This table gives calculated values of formation energy and elastic constant C12 for 12 crystals of space group R-3c. The calculations were done with SevenNet-l3i5 in SevenNet. The mean atomic mass is fixed by the formula alone, so it does not depend on the calculations.

```
crystal    mean atomic mass (u)  formation energy (eV/atom)  C12 (GPa)
AlInO3                     38.0                     -2.1899     224.11
NbCuO3                     40.9                     -1.7977     188.36
ScInO3                     41.6                     -2.4149     163.07
Zr3C2                      59.5                     -0.7169     131.89
CuBiO3                     64.1                     -0.7493     124.12
LiTaO3                     47.2                     -2.6954      77.14
Sr3LiTaO6                  49.7                     -2.8289      75.42
CuAg2Sn3                  105.9                      0.0356      74.06
Sr3LiSbO6                  44.3                     -2.4025      70.67
CuAu2Sn3                  135.6                     -0.1268      66.92
GaInSe3                    84.3                     -0.3061      65.93
ScInSe3                    79.3                     -1.0016      43.21
```

The highest elastic constant C12 in this table is that of AlInO3, 224.11 GPa, while the lowest is that of ScInSe3, 43.21 GPa. There is a tendency here: the higher the elastic constant C12, the lower the mean atomic mass. It does not hold for every pair. Compare CuBiO3 with Sr3LiSbO6. Although CuBiO3 has the higher elastic constant C12 of the two (124.12 GPa and 70.67 GPa), its mean atomic mass of 64.1 u is higher than the 44.3 u of Sr3LiSbO6. If we pick out the 7 crystals that contain oxygen, their average elastic constant C12 is 131.84 GPa. For the others, it is 76.40 GPa. Although Sr3LiTaO6 and CuAg2Sn3 are almost level in elastic constant C12 (75.42 GPa against 74.06 GPa), the mean atomic mass of Sr3LiTaO6 is 49.7 u and that of CuAg2Sn3 is 105.9 u.